Crystals of space group P4/mmm that contain oxygen: calculated formation energy and volume per atom

What follows is a table of 13 crystals of space group P4/mmm that contain oxygen together with their formation energy and volume per atom, each value calculated with PBE in VASP 6.6.1.

| crystal | formation energy (eV/atom) | volume per atom (Å³) |
|---|---|---|
| LaAl2FeO6 | -2.38 | 10.414 |
| Mg2VMnO6 | -1.98 | 10.428 |
| LaLuAl2O6 | -3.22 | 10.502 |
| ZrNbO4 | -2.84 | 10.789 |
| BaFe2SnO6 | -1.47 | 11.855 |
| K2NbSbO6 | -2.03 | 12.993 |
| Li2Hf2O5 | -2.75 | 13.561 |
| MoTeO6 | -1.30 | 13.847 |
| Zr2AuSbO6 | -1.97 | 13.918 |
| Sr2NbSnO6 | -2.50 | 13.948 |
| ZrNbPb2O6 | -2.22 | 14.160 |
| Sr2Hf3PbO9 | -3.10 | 14.222 |
| Sr3ZrHf2O9 | -3.34 | 14.302 |

No clear connection between the volume per atom and the formation energy can be seen in these results. With volume per atom values of 14.160 Å³ and 14.222 Å³, ZrNbPb2O6 and Sr2Hf3PbO9 are close in this respect, but their formation energy values of -2.22 eV/atom and -3.10 eV/atom set them clearly apart.